Calculated values only: minimum direct gap and effective electron mass of 18 crystals of space group Cm, obtained with VASP 6.6.1 at the r2SCAN level. Structures used here were first relaxed at the PBEsol level. No calculation lies behind the mean atomic mass. It is fixed by the composition in the formula.

| crystal | minimum direct gap (eV) | mean atomic mass (u) | electron mass (mₑ) |
|---|---|---|---|
| Sc2Al3BN6 | 3.50 | 22.14 | 1.37 |
| GaB2PN2 | 1.43 | 25.06 | 0.69 |
| AlGa2BN4 | 3.24 | 29.16 | 0.32 |
| ScAl2InO6 | 4.26 | 30.97 | 0.40 |
| Al2GaInO6 | 3.52 | 33.45 | 0.32 |
| Al3In2BN6 | 2.00 | 33.79 | 0.27 |
| Sc2GaInO6 | 3.40 | 37.04 | 0.43 |
| MgZn5O6 | 1.60 | 37.27 | 0.23 |
| MgZnSn2O6 | 2.22 | 42.31 | 0.27 |
| Mg6TeSe2S3 | 2.68 | 43.96 | 0.25 |
| Sc2GaBiO6 | 2.71 | 46.46 | 1.11 |
| AlIn2N3 | 0.95 | 49.77 | 0.13 |
| AlGaIn3N5 | 1.18 | 51.12 | 0.11 |
| AlGaIn4N6 | 0.76 | 53.34 | 0.10 |
| ScIn3N4 | 1.11 | 55.68 | 0.15 |
| Al3Ga2Sb2As3 | 1.36 | 68.87 | 0.27 |
| Sn3TeSe4S | 0.95 | 92.41 | 0.29 |
| In4Te2SeS | 0.63 | 103.19 | 0.21 |

Between AlGaIn4N6 (0.10 mₑ) and Sc2Al3BN6 (1.37 mₑ) lies the whole spread of effective electron mass in this table. Sorting by effective electron mass puts the crystals roughly, but not strictly, in order of rising minimum direct gap. Sn3TeSe4S and MgZn5O6 go against this: Sn3TeSe4S has the larger effective electron mass (0.29 mₑ against 0.23 mₑ), yet its minimum direct gap is smaller, 0.95 eV against 1.60 eV. The 5 crystals that contain scandium have a mean effective electron mass of 0.69 mₑ. The others average 0.27 mₑ.